This table collects calculated maximum atomic spin moment and band gap for 11 crystals of four elements, obtained with PBEsol in CP2K 2026.2. A prior relaxation with HSE06 provided the crystal structures for these calculations. The column for mean atomic mass is derived from the formula alone.

| crystal | max. spin moment of an atom (μB) | mean atomic mass (u) | band gap (eV) |
|---|---|---|---|
| Ba2Al3FeO8 (P3) | 4.0 | 38.5 | 1.938 |
| SrMnWO6 (P312) | 3.0 | 46.9 | 1.859 |
| SrMnTeO6 (P312) | 2.9 | 40.7 | 1.344 |
| SrMnSO6 (P312) | 2.9 | 30.1 | 1.037 |
| ScVB2O6 (R-3) | 2.1 | 21.4 | 0.208 |
| Ca2AlRuO6 (Fm-3m) | 1.4 | 30.4 | 0.000 |
| Ba2RuBO6 (Fm-3m) | 1.3 | 48.3 | 0.000 |
| Ba2ScRuO6 (Fm-3m) | 1.6 | 51.7 | 0.000 |
| Ba2AlRuO6 (Fm-3m) | 1.7 | 49.9 | 0.000 |
| Sr2ScRuO6 (Fm-3m) | 1.5 | 41.7 | 0.000 |
| Ba2TlRuO6 (Fm-3m) | 0.0 | 67.6 | 0.000 |

In this table, maximum atomic spin moment and band gap tend to rise together. The largest maximum atomic spin moment in the table belongs to Ba2Al3FeO8 (4.0 μB), the smallest to Ba2TlRuO6 (0.0 μB).